Surface energy, electron affinity and minimum direct gap in a set of films that contain zinc

For 8 films that contain zinc we calculated the surface energy, electron affinity and minimum direct gap with PBEsol, using Quantum ESPRESSO, and the results are collected in the following table.

| crystal | crystal structure | film | surface energy (J/m²) | electron affinity (eV) | minimum direct gap (eV) |
|---|---|---|---|---|---|
| Zn4Te2SeS(11-20) | P3m1 | 4.1 Å | 0.2 | 3.0 | 2.83 |
| ZnTe(110) | zinc blende | 6.4 Å | 0.4 | 3.8 | 1.83 |
| Mg3Zn2O5(100) | C2/m | 13.0 Å | 2.6 | 3.9 | 0.26 |
| Mg4ZnO5(110) | C2/m | 8.5 Å | 2.4 | 3.3 | 1.81 |
| Zn4CdSe5(11-20) | R3m | 4.0 Å | 0.3 | 3.5 | 2.25 |
| ZnCd2Te3(11-20) | P3m1 | 4.5 Å | 0.2 | 3.3 | 2.10 |
| MgZn3Hg2O6(100) | C2 | 10.1 Å | 0.6 | 5.2 | 0.74 |
| ZnSe(10-10) | wurtzite | 6.9 Å | 0.4 | 3.8 | 1.84 |

With minimum direct gaps of 1.81 eV and 1.84 eV, Mg4ZnO5(110) and ZnSe(10-10) are nearly alike in this respect, yet the surface energy of Mg4ZnO5(110) is 2.4 J/m² and that of ZnSe(10-10) is 0.4 J/m². The minimum direct gap and the surface energy mostly move in opposite directions here. Not every pair fits. Mg4ZnO5(110) has a minimum direct gap of 1.81 eV and MgZn3Hg2O6(100) one of 0.74 eV, so the minimum direct gap of Mg4ZnO5(110) is larger, but the surface energy of Mg4ZnO5(110) is higher: 2.4 J/m², compared with 0.6 J/m² for MgZn3Hg2O6(100). The mean surface energy is 1.9 J/m² for the 3 crystals that contain oxygen and 0.3 J/m² for those that do not.